The table below lists the effective hole mass, effective electron mass and minimum direct gap of 11 crystals of four elements, all calculated with WC in GPAW 26.7.0. The calculations started from crystal structures that had been relaxed with PBEsol.

| crystal | hole mass (mₑ) | electron mass (mₑ) | minimum direct gap (eV) |
|---|---|---|---|
| MgZnSn2O6 (R3) | 2.027 | 0.238 | 2.057 |
| LuAlGa2O6 (R3) | 2.009 | 0.315 | 3.267 |
| CaZrAl2O6 (R32) | 0.967 | 1.808 | 3.711 |
| NaZnHBr2 (Pmmm) | 0.797 | 0.693 | 2.346 |
| NaCdHBr2 (Pmmm) | 0.784 | 0.375 | 2.409 |
| Mg5HgTeSe5 (P3m1) | 0.423 | 0.130 | 0.584 |
| CdPbTeSe (P3m1) | 0.371 | 0.332 | 1.041 |
| Zn3Cd3SeS5 (P3m1) | 0.330 | 0.122 | 1.108 |
| ZnBe2Cd3Se6 (P1) | 0.267 | 0.118 | 1.226 |
| Zn4Te2SeS (Cm) | 0.250 | 0.107 | 0.823 |
| BeCd2Te2Se (I-4m2) | 0.205 | 0.102 | 0.924 |

The largest minimum direct gap in the table was found for CaZrAl2O6 (3.711 eV), the smallest minimum direct gap for Mg5HgTeSe5 (0.584 eV). Crystals with a larger effective electron mass mostly had a larger minimum direct gap as well. Against this tendency, NaZnHBr2 had a larger effective electron mass than LuAlGa2O6 (0.693 mₑ against 0.315 mₑ) but a minimum direct gap that was smaller (2.346 eV against 3.267 eV). Among the crystals in the table, 6 contain selenium. Their mean minimum direct gap came to 0.951 eV, while the remaining crystals averaged 2.758 eV.

The results did not tell us which of these crystals can actually be made, and some of them have so far existed only on paper.